Calculated maximum atomic spin moment, maximum shift of a host atom and outward shift of the neighbours of cobalt vacancies in crystals that contain cobalt

Calculated values of maximum atomic spin moment, maximum shift of a host atom and outward shift of the neighbours for 10 cobalt vacancies in crystals that contain cobalt follow. Method: PBEsol. Program: unnamed code.

```
crystal     crystal structure                                                                 defect  max. spin moment of an atom (μB)  max. shift of a host atom (Å)  mean outward shift of neighbours (Å)
CoMoTeO6                    –                                    Co vacancy, sheet, cell of 35 atoms                             2.774                           0.29                                  0.14
CoAg                     R-3m                                           Co vacancy, cell of 31 atoms                             1.827                           0.20                                  0.04
Fe2CoNiB2                Fmm2                                           Co vacancy, cell of 35 atoms                             1.754                           0.12                                 -0.04
Th2Co17                  R-3m                             Co vacancy (site 4 of 4), cell of 37 atoms                             1.633                           0.11                                 -0.01
TiCoF6                  Fm-3m                                           Co vacancy, cell of 31 atoms                             2.855                           0.11                                  0.11
FeCo2Pt                  Pmmm                                           Co vacancy, cell of 31 atoms                             2.743                           0.10                                 -0.02
Fe4Co3Rh               P4/mmm                             Co vacancy (site 3 of 3), cell of 31 atoms                             2.864                           0.07                                 -0.07
CoNiCu                   P3m1                                           Co vacancy, cell of 26 atoms                             1.681                           0.05                                 -0.02
Al4CoNiPt2               Amm2  Co vacancy, +1.5% biaxial strain in the (001) plane, cell of 31 atoms                             0.382                           0.05                                  0.00
MnFeCoNi5              P4/mmm                                           Co vacancy, cell of 31 atoms                             3.066                           0.03                                 -0.02
```

Knowing the outward shift of the neighbours says little here about the maximum atomic spin moment. The maximum atomic spin moment is largest for the Co vacancy in MnFeCoNi5 and smallest for the Co vacancy in Al4CoNiPt2, at 3.066 μB and 0.382 μB. The 4 crystals that contain iron have a mean maximum atomic spin moment of 2.607 μB, the others one of 1.859 μB.